Elastic constant C13 and longitudinal speed of sound, computed for crystals that contain barium

This table contains 7 crystals that contain barium with their elastic constant C13 and longitudinal speed of sound, calculated with SevenNet-l3i5 in SevenNet.

```
crystal     structure  C13 (GPa)  longitudinal speed of sound (km/s)
Ba3Zr2SnO9      P-3m1         93                               6.508
BaCaNb2O6      P4/mmm         88                               6.741
BaHf2SnO6      P4/mmm         86                               5.719
BaSr2Hf3O9     P4/mmm         78                               6.174
BaAlGaO3F2      P-62c         53                               5.388
BaGa2Si2O8        P-3         50                               5.682
BaTiSe3          P3m1         40                               3.462
```

The largest value of elastic constant C13 belongs to Ba3Zr2SnO9 (93 GPa), the smallest to BaTiSe3 (40 GPa). In most cases, the higher the elastic constant C13, the higher the longitudinal speed of sound. Ba3Zr2SnO9 and BaCaNb2O6 do not follow this tendency. The elastic constant C13 of Ba3Zr2SnO9 is higher (93 GPa vs. 88 GPa), yet its longitudinal speed of sound is lower than that of BaCaNb2O6 (6.508 km/s vs. 6.741 km/s).